We ran PBE calculations in VASP 6.6.1 for 15 crystals of three elements. The table gives the resulting density, minimum direct gap and mean nearest-neighbour distance for each of them.

| crystal | density (g/cm³) | minimum direct gap (eV) | mean nearest-neighbour distance (Å) |
|---|---|---|---|
| KAuBr2 (P-3m1) | 5.4 | 1.0 | 3.04 |
| YCoO3 (Pnma) | 6.2 | 0.3 | 2.00 |
| NaVO3 (C2/c) | 2.7 | 3.2 | 1.83 |
| K3SbTe4 (R3c) | 3.8 | 0.4 | 3.05 |
| Ti3Si3N8 (Pm) | 3.3 | 2.0 | 1.79 |
| MgGeO2 (Cmc2_1) | 4.3 | 2.4 | 1.94 |
| BaHfS3 (cubic perovskite) | 5.5 | 1.1 | 2.71 |
| Cu2P2O7 (C2/m) | 3.9 | 0.8 | 1.61 |
| Ba2NCl (R-3m) | 4.7 | 1.1 | 2.96 |
| PbTiO3 (P4/mbm) | 8.1 | 1.6 | 2.14 |
| PbTiO3 (I4/m) | 6.6 | 2.4 | 1.93 |
| Ag2CO3 (P2_1/m) | 5.6 | 1.2 | 1.60 |
| Hf3SnO8 (Pmm2) | 9.5 | 2.7 | 2.05 |
| GeSnC14 (Amm2) | 5.0 | 1.9 | 1.64 |
| Al2SeS (Pmn2_1) | 2.7 | 1.8 | 2.38 |

In this table, the minimum direct gap and the density show no clear relation to each other.